# Calculated net spin moments per atom of crystals of space group Pmmm

We report the net spin moments per atom of 10 crystals of space group Pmmm, calculated at the PBEsol level with VASP 6.6.1. The mean atomic mass is set by the formula, not by the calculations.

\begin{tabular}{lrr}
\hline
crystal & mean atomic mass (u) & net moment per atom (μB) \\
\hline
FeCuPt2 & 127.39 & 0.0 \\
NbMnB4 & 31.85 & 0.0 \\
ZrHfTiNbO8 & 44.87 & 0.0 \\
NiPd2Pt2Ge & 122.39 & 0.2 \\
Co5W & 79.75 & 0.9 \\
Co2CuPt & 94.12 & 0.9 \\
Co2NiPt & 92.91 & 1.1 \\
Mn2CoNi5 & 57.78 & 1.1 \\
Mn2Ni4AuPd & 81.00 & 1.2 \\
Mn2AlCu & 50.10 & 1.3 \\
\hline
\end{tabular}

On average, the net spin moment per atom is 1.0 μB for the 4 crystals that contain cobalt and 0.5 μB for the others. Across these crystals, the mean atomic mass gives little guide to the net spin moment per atom.